## Computed minimum direct gaps of crystals that contain sulfur

The table lists the minimum direct gaps of 11 crystals that contain sulfur, calculated with PW91 in SIESTA 5.4.2. The mean atomic mass does not come from the calculations. It follows from the formula.

| crystal | mean atomic mass (u) | minimum direct gap (eV) |
|---|---|---|
| Pb4SeS3 (R-3m) | 125 | 0.551 |
| ZnHgS2 (P3m1) | 83 | 0.661 |
| Cd3SeS2 (P3m1) | 80 | 0.742 |
| Cd5SeS4 (R3m) | 77 | 0.763 |
| Rb2S (antifluorite) | 68 | 2.439 |
| CuSbS2 (Pnma) | 62 | 0.861 |
| Zn2SeS (P3m1) | 60 | 1.513 |
| Mg3TeSeS (P3m1) | 52 | 1.485 |
| Mg4Se3S (R3m) | 46 | 2.628 |
| MgZn4S5 (R3m) | 45 | 2.267 |
| AlCuS2 (I-42d) | 39 | 1.903 |

Of all entries, Mg4Se3S reaches the largest minimum direct gap (2.628 eV), while Pb4SeS3 stays at the smallest (0.551 eV). Crystals with a higher mean atomic mass mostly have a smaller minimum direct gap. Compare Rb2S with Mg3TeSeS: Rb2S has the higher mean atomic mass (68 u versus 52 u) but the larger minimum direct gap (2.439 eV versus 1.485 eV).